Here we have 11 crystals that contain indium. Their band gaps were computed with LDA, using Quantum ESPRESSO 7.5. The structures used here had already been relaxed with PBE. The mean atomic mass in the table is not a calculated result: it follows directly from the chemical formula.

```
crystal,band gap (eV),mean atomic mass (u)
In4SbAs3 (P-43m),0.0,101
In2SbAs (P3m1),0.0,107
GaIn4Sb4As (R3m),0.0,109
AlIn3O6 (R3),1.5,47
Al5InN6 (R3),2.8,28
CrInO3 (Pna2_1),0.2,43
YScIn2N4 (C2/m),1.7,52
In2O3 (R-3c),0.8,56
In4P3N (P-43m),0.0,71
MgIn2Cd2SiO8 (Cm),0.9,45
InBO3 (R-3c),2.5,35
```

Averaged over the 3 crystals that contain antimony, the band gap is 0.0 eV, compared with 1.3 eV for the rest. As a rule, crystals with a larger band gap here have a lower mean atomic mass, though not every pair follows it. Look at YScIn2N4 and CrInO3 to see that the rule is not strict: YScIn2N4 has a larger band gap (1.7 eV against 0.2 eV), but a higher mean atomic mass (52 u against 43 u).